Here are 8 crystals of space group I2_12_12_1 together with their lattice parameter b and lattice parameter c. These values are calculated, not measured: the method is PET-OMat-S+D3(BJ), and the program is UPET 0.3.1. The mean atomic mass needs no calculation of the electronic structure. The formula is enough to give it.

| crystal | b (Å) | mean atomic mass (u) | c (Å) |
|---|---|---|---|
| ScAgTeS | 6.318 | 78.1 | 11.9345 |
| ZnCdSeS | 5.728 | 72.2 | 11.6291 |
| MgGeSbAs | 6.257 | 73.4 | 11.6101 |
| InAgSeS | 6.073 | 83.4 | 11.5476 |
| MgZnSeS | 5.666 | 50.2 | 11.2390 |
| GaAgSeS | 5.964 | 72.2 | 10.6823 |
| ZnGeSeC | 5.118 | 57.2 | 10.6148 |
| AlAgSeS | 5.918 | 61.5 | 10.5915 |

If we sort by lattice parameter b, ScAgTeS comes out on top with 6.318 Å and ZnGeSeC ends up last with 5.118 Å. There is a clear tendency here: where the mean atomic mass is higher, the lattice parameter b is usually larger too. A departure from this is found for ZnCdSeS and AlAgSeS. Although the mean atomic mass of ZnCdSeS is higher (72.2 u versus 61.5 u), its lattice parameter b is smaller (5.728 Å versus 5.918 Å).